Below you will find 9 sheets that contain sulfur, each with its ionisation energy, band gap and electron affinity as calculated in GPAW with PBE+D3(BJ).

\begin{tabular}{lrrrr}
\hline
crystal & form & ionisation energy (eV) & band gap (eV) & electron affinity (eV) \\
\hline
TiSn4S10 & 2 layers & 6.468 & 0.644 & 5.8 \\
WMo2Se2S4 & single layer & 5.597 & 1.704 & 3.9 \\
HfTiS4 & 2 layers & 6.011 & 0.307 & 5.7 \\
Zr3HfS8 & 2 layers & 6.376 & 1.018 & 5.4 \\
Bi2S3 & parallel, S over S & 6.109 & 1.016 & 5.1 \\
Ta2S5 & single layer & 5.900 & 0.263 & 5.6 \\
Ti2Sn3S10 & 2 layers & 6.350 & 0.756 & 5.6 \\
ZrS2 & parallel, S over a deeper S & 6.374 & 1.000 & 5.4 \\
ZrHf2SeS5 & single layer & 6.071 & 0.905 & 5.2 \\
\hline
\end{tabular}

- The band gap ranges from 0.263 eV for Ta2S5 up to 1.704 eV for WMo2Se2S4.
- On the whole, the electron affinity goes down as the band gap goes up: where the band gap is larger, the electron affinity is mostly smaller.
- An example that does not fit is TiSn4S10, whose band gap of 0.644 eV is larger than the 0.263 eV of Ta2S5, while its electron affinity, at 5.8 eV, is larger than the 5.6 eV of Ta2S5.
- If you separate out the 3 crystals that contain titanium, their mean band gap is 0.569 eV, compared with 0.984 eV for the rest.